We ran CHGNet 0.3.0 in the chgnet package on 14 crystals of space group Pm that contain germanium. What came out is the mean nearest-neighbour distance and lattice parameter b you see in the table. Everything is calculated except the mean atomic mass. That one you read off the formula.

```
crystal      mean nearest-neighbour distance (Å)  mean atomic mass (u)  b (Å)
WSi2GeO8                                  1.8515                  36.7  2.818
ZrSiGe2O8                                 1.8816                  32.7  2.935
Si5GeN8                                   1.7514                  23.2  2.962
Si3Ge3N8                                  1.7782                  29.6  3.034
SiGe5N8                                   1.8217                  35.9  3.104
Si2Ge3SnN8                                1.8193                  36.1  3.110
Si3GeSnC3                                 1.9893                  39.0  3.237
Mo2SiGe3                                  2.5937                  73.0  3.477
Ni3PdSi2Ge2                               2.3694                  60.5  3.515
Ni4SiGe3                                  2.3408                  60.1  3.538
Pd2Pt2Si3Ge                               2.4556                  95.0  3.668
ZrTi3Si2Ge2                               2.5603                  54.5  3.759
Si7Ge9                                    2.4122                  53.1  3.944
Ge2TeS                                    2.5682                  76.2  3.984
```

Put the lattice parameter b next to the mean atomic mass. Mostly, when one goes up, so does the other. But look at Si7Ge9 and Mo2SiGe3. Si7Ge9 has the larger lattice parameter b, 3.944 Å against 3.477 Å. Yet its mean atomic mass is lower: 53.1 u against 73.0 u. Which crystal has the largest lattice parameter b? That's Ge2TeS, at 3.984 Å. The smallest belongs to WSi2GeO8, at 2.818 Å.